This table holds calculated effective hole mass, minimum direct gap and effective electron mass for 10 crystals of four elements. The method is PW91, and the program is FLEUR. The structures used here were relaxed with PBE in advance. Mean atomic mass comes from the formula, not from the calculations.

| crystal | hole mass (mₑ) | minimum direct gap (eV) | mean atomic mass (u) | electron mass (mₑ) |
|---|---|---|---|---|
| LuSc2AlO6 (R3) | 2.0 | 4.451 | 38.8 | 1.94 |
| BaLaGaO4 (I4mm) | 1.6 | 3.246 | 58.6 | 0.69 |
| SrLi4S2Br2 (P4/mmm) | 1.0 | 2.671 | 37.7 | 0.66 |
| SrLi4Te2Br2 (P4/mmm) | 1.3 | 2.383 | 58.9 | 0.30 |
| YSc2InN4 (R3m) | 0.4 | 1.580 | 43.7 | 0.42 |
| Sc2Al3In3N8 (Cmm2) | 0.9 | 1.561 | 39.2 | 0.25 |
| Y2Sc2InN5 (R3m) | 0.4 | 1.252 | 45.3 | 0.36 |
| Ti2Pt2SiGe (R3m) | 0.7 | 1.186 | 97.8 | 0.56 |
| AlGa2As2P (P3m1) | 0.1 | 0.743 | 57.9 | 0.07 |
| Al3BAs2P2 (Pmm2) | 0.3 | 0.724 | 37.9 | 0.36 |

As minimum direct gap rises, effective electron mass mostly rises too. Compare SrLi4Te2Br2 with Ti2Pt2SiGe. With 2.383 eV, SrLi4Te2Br2 has the larger minimum direct gap (against 1.186 eV), yet its effective electron mass of 0.30 mₑ is smaller than the 0.56 mₑ of Ti2Pt2SiGe.

A further exception is Sc2Al3In3N8 against Al3BAs2P2: its minimum direct gap is larger (1.561 eV against 0.724 eV), but its effective electron mass is smaller (0.25 mₑ against 0.36 mₑ). Of all entries, LuSc2AlO6 has the largest effective electron mass (1.94 mₑ) and AlGa2As2P the smallest (0.07 mₑ).